Using VASP at the PBE level, I obtained the band gaps for 16 crystals that contain nitrogen, as tabulated below. The structures used here had been relaxed beforehand with r2SCAN, a different method. The mean atomic mass in the table is not a result of the calculations but follows directly from each formula.

| crystal | structure | mean atomic mass (u) | band gap (eV) |
|---|---|---|---|
| ZrHf5CN5 | Cm | 88.81 | 0.0 |
| ZrTa4N5 | P-6m2 | 88.51 | 0.0 |
| Hf3WMo2N6 | P-62m | 82.94 | 0.0 |
| Hf2Ti2NbN5 | Imm2 | 61.57 | 0.0 |
| In5BN6 | P3m1 | 55.75 | 0.0 |
| GaInN2 | Pmn2_1 | 53.14 | 0.3 |
| Y2Sc2Ga2InN7 | Imm2 | 44.29 | 1.1 |
| Ti3Mo3C2N4 | P-3m1 | 42.63 | 0.0 |
| Zn2SiSnN4 | Pc | 41.70 | 1.6 |
| Sc3Ga2InN6 | Cm | 39.43 | 1.3 |
| NbV3N4 | P4/mmm | 37.72 | 0.0 |
| Sc2GaN3 | Cmc2_1 | 33.61 | 1.0 |
| AlGa4BN6 | P3m1 | 33.39 | 2.5 |
| ScAlN2 | P-6m2 | 24.99 | 1.8 |
| NaNO2 | Imm2 | 17.25 | 2.4 |
| KH2N | P4_2/ncm | 13.78 | 2.6 |

- A nearly identical mean atomic mass (33.61 u for Sc2GaN3, 33.39 u for AlGa4BN6) does not imply a similar band gap: the values are 1.0 eV and 2.5 eV.
- In general, the band gap is smaller where the mean atomic mass is higher, although the trend is not strict.
- An exception is found for GaInN2 and NbV3N4: the mean atomic mass of GaInN2 is higher (53.14 u against 37.72 u), yet its band gap is larger (0.3 eV against 0.0 eV).